The table below gives the heat capacity at 300 K, formation energy and density of 11 crystals of space group Fm-3m, calculated with PBEsol in VASP 6.6.1.

```
crystal    isobaric heat capacity at 300 K (J/(K·mol of atoms))  formation energy (eV/atom)  density (g/cm³)
Nb3V                                                       25.0                      0.0483            8.343
Pd6SnPb                                                    25.0                     -0.4165           12.449
V3W                                                        24.1                     -0.0441           10.260
CrMo3                                                      23.6                      0.0568            9.823
Li3Bi                                                      23.2                     -0.5701            5.202
Cr3W                                                       23.1                      0.0657           11.415
LiScAl6                                                    23.0                     -0.2810            2.680
Ba2ZnTeO6                                                  21.2                     -2.0816            6.935
Sr2FeH6                                                    12.1                     -0.5792            3.974
Mg2FeH6                                                    12.0                     -0.3818            2.885
Ca2FeH6                                                    11.7                     -0.6233            2.834
```

A higher heat capacity at 300 K usually goes with a higher density in this table. This is a tendency, and it has exceptions. Nb3V and Cr3W run against this: Nb3V has the higher heat capacity at 300 K (25.0 J/(K·mol of atoms) against 23.1 J/(K·mol of atoms)), yet its density is lower (8.343 g/cm³ against 11.415 g/cm³). Look also at LiScAl6 and Sr2FeH6. The heat capacity at 300 K is higher for LiScAl6, with 23.0 J/(K·mol of atoms) against 12.1 J/(K·mol of atoms) for Sr2FeH6. The density of LiScAl6, however, is lower: 2.680 g/cm³ for LiScAl6 against 3.974 g/cm³ for Sr2FeH6. Do not expect every group to give a clean trend: in Mg2FeH6 12.0 J/(K·mol of atoms), Ca2FeH6 11.7 J/(K·mol of atoms), Sr2FeH6 12.1 J/(K·mol of atoms) the heat capacity at 300 K does not rise or fall throughout. With 23.6 J/(K·mol of atoms) and 23.2 J/(K·mol of atoms), CrMo3 and Li3Bi are almost equal in heat capacity at 300 K, yet the density is 9.823 g/cm³ for CrMo3 and 5.202 g/cm³ for Li3Bi. The mean heat capacity at 300 K is 11.9 J/(K·mol of atoms) for the 3 crystals that contain iron and 23.5 J/(K·mol of atoms) for all the others.